**Calculated band gaps of crystals of three elements**

In this example, 9 crystals of three elements are compared. Their band gaps were calculated with HSE06, using VASP. Before these calculations, the crystal structures had been relaxed with LDA. It should be kept in mind that the mean atomic mass follows from the formula and is not a result of the calculations.

| crystal | band gap (eV) | mean atomic mass (u) |
|---|---|---|
| ScAlN2 (P-6m2) | 3.077 | 25.0 |
| ZrSiO4 (I4_1/amd) | 6.685 | 30.6 |
| AgTcO4 (I4_1/a) | 2.161 | 44.8 |
| TaAlO4 (P-4m2) | 4.620 | 45.3 |
| Hf3TiO8 (Pmm2) | 4.070 | 59.3 |
| Ba2Pt3O8 (R-3m) | 1.871 | 76.0 |
| Al2BiAs (R3m) | 0.395 | 84.5 |
| Cd4Se3S (Cm) | 1.833 | 89.8 |
| Hg4SeS3 (P-43m) | 0.344 | 122.2 |

When the crystals are compared in pairs, the one with the larger band gap usually has the lower mean atomic mass. Not all crystals follow the trend, as TaAlO4 and ScAlN2 show. The band gap is larger for TaAlO4 (4.620 eV versus 3.077 eV), but the mean atomic mass of TaAlO4, 45.3 u, is higher than that of ScAlN2, 25.0 u. Another exception is seen when Hf3TiO8 is compared with AgTcO4. Although the band gap of Hf3TiO8 is larger (4.070 eV versus 2.161 eV), the mean atomic mass of Hf3TiO8 is higher, with 59.3 u against 44.8 u. The table can be split into the 5 crystals that contain oxygen and the rest. The mean band gap is 3.881 eV for the first group and 1.412 eV for the second. The largest band gap in the table is found for ZrSiO4 (6.685 eV), and the smallest band gap for Hg4SeS3 (0.344 eV).